Volume per atom and net spin moment per atom outside the frozen 4f shells in crystals that contain boron

Using PBE+U as implemented in VASP, the volume per atom and net spin moment per atom outside the frozen 4f shells were computed for 7 crystals that contain boron. The table summarizes these values.

| crystal | volume per atom (Å³) | net moment per atom, without frozen 4f (μB) |
|---|---|---|
| DyCo3B4O12 (R32) | 9.2 | 0.0 |
| SmGdB12 (P4/mmm) | 9.9 | 0.0 |
| DyFe3B4O12 (R32) | 10.2 | 0.2 |
| Gd2ErNi11B4 (P6/mmm) | 12.0 | 0.8 |
| GdTmFe8B2 (P6/mmm) | 13.0 | 0.7 |
| EuErPd8B2 (P6/mmm) | 16.4 | 0.6 |
| GdTmMnB2 (Pnma) | 17.3 | 1.3 |

The volume per atom ranges from 9.2 Å³ for DyCo3B4O12 to 17.3 Å³ for GdTmMnB2. A larger net spin moment per atom outside the frozen 4f shells usually goes together with a larger volume per atom in this table. The comparison of Gd2ErNi11B4 with EuErPd8B2 runs against this pattern. Although Gd2ErNi11B4 has a larger net spin moment per atom outside the frozen 4f shells (0.8 μB versus 0.6 μB), its volume per atom of 12.0 Å³ is smaller than that of EuErPd8B2 (16.4 Å³).